Computed formation energy, density of states near the Fermi level and mean nearest-neighbour distance across crystals of space group I4mm

This brief covers 6 crystals of space group I4mm. Their formation energy, density of states near the Fermi level and mean nearest-neighbour distance were calculated with r2SCAN, run in GPAW. Mean atomic masses are taken from the formulae, not from the calculations.

| crystal | formation energy (eV/atom) | DOS within 0.2 eV of the Fermi level (states/eV per atom) | mean nearest-neighbour distance (Å) | mean atomic mass (u) |
|---|---|---|---|---|
| Ba4BiSb | −1.0265 | 0.5 | 3.6007 | 146.68 |
| SrPd2BiP | −0.7022 | 0.4 | 2.6797 | 108.08 |
| SrPt2BiP | −0.6616 | 0.5 | 2.6694 | 143.55 |
| TiTaWC3 | −0.5941 | 0.3 | 2.1324 | 74.78 |
| SrNi2BiP | −0.5568 | 0.8 | 2.5005 | 88.99 |
| BaIn2AgIr | −0.3004 | 0.6 | 2.8641 | 133.41 |

The largest mean nearest-neighbour distance belongs to Ba4BiSb and the smallest mean nearest-neighbour distance to TiTaWC3. On the whole, the mean nearest-neighbour distance rises with the mean atomic mass. SrPt2BiP and SrPd2BiP run against this: SrPt2BiP has the higher mean atomic mass (143.55 u against 108.08 u), yet its mean nearest-neighbour distance is smaller, 2.6694 Å against 2.6797 Å. The mean nearest-neighbour distance shows no steady trend down the group: SrNi2BiP 2.5005 Å, SrPd2BiP 2.6797 Å, SrPt2BiP 2.6694 Å.